## Volume per atom and elastic constant C13 in a set of crystals of space group I4/mmm

I calculated the volume per atom and elastic constant C13 of 9 crystals of space group I4/mmm with SevenNet-0 in SevenNet and list the results in the table below.

```
crystal,volume per atom (Å³),C13 (GPa)
Ca2PdCl2O2,17.41,37.8
Bi2SeO2,19.08,43.1
Ce2InO2,21.12,49.2
In2Co,18.81,55.2
Al6CuPt2,17.01,102.3
Au,18.38,126.0
Al2NiPt,13.42,152.6
Ta3Cu2,15.97,192.2
ZrV2N3,10.06,193.8
```

The elastic constant C13 ranges from 37.8 GPa for Ca2PdCl2O2 to 193.8 GPa for ZrV2N3. I observe a tendency for the elastic constant C13 to decrease as the volume per atom increases, with some exceptions. An exception is found for Ce2InO2 and Ca2PdCl2O2: the volume per atom of Ce2InO2 is larger (21.12 Å³ against 17.41 Å³), yet its elastic constant C13 is higher (49.2 GPa against 37.8 GPa).